For 11 crystals of three elements, the table gives the density and mean nearest-neighbour distance. The values come from calculations with SevenNet-0, carried out in SevenNet. No calculation enters the mean atomic mass. It is derived from the formula of each crystal.

\begin{tabular}{lrrrr}
\hline
crystal & structure & mean atomic mass (u) & density (g/cm³) & mean nearest-neighbour distance (Å) \\
\hline
In8Ni3Ag & P422 & 100.21 & 8.22 & 2.73 \\
ZrTa2C3 & I4/mmm & 81.53 & 11.46 & 2.23 \\
Ba3Zr2S7 & I4/mmm & 68.24 & 4.14 & 2.72 \\
Ga4As3P & P-43m & 66.83 & 4.84 & 2.44 \\
MnNi4Ge3 & I4/mmm & 63.45 & 8.52 & 2.53 \\
In2Ge2O7 & C2/m & 44.26 & 5.46 & 1.84 \\
Na4PtO4 & I4/m & 39.00 & 4.50 & 2.12 \\
NaNbO2 & P-3m1 & 36.97 & 4.88 & 2.21 \\
FeNiB2 & I-4m2 & 34.04 & 7.02 & 1.96 \\
Si3Ge2C3 & P3m1 & 33.19 & 3.71 & 1.91 \\
ZrTi3O8 & Pm & 30.23 & 2.75 & 1.88 \\
\hline
\end{tabular}

On the whole, the crystals with the larger mean nearest-neighbour distance are also those with the higher mean atomic mass. The tendency does not hold for FeNiB2 and In2Ge2O7. Although the mean nearest-neighbour distance is larger for FeNiB2, at 1.96 Å compared with 1.84 Å, its mean atomic mass of 34.04 u is lower than the 44.26 u of In2Ge2O7. In8Ni3Ag and Ba3Zr2S7 match closely in mean nearest-neighbour distance, at 2.73 Å and 2.72 Å respectively. Their mean atomic masses, 100.21 u and 68.24 u, do not. The mean nearest-neighbour distance is largest for In8Ni3Ag (2.73 Å). It is smallest for In2Ge2O7 (1.84 Å).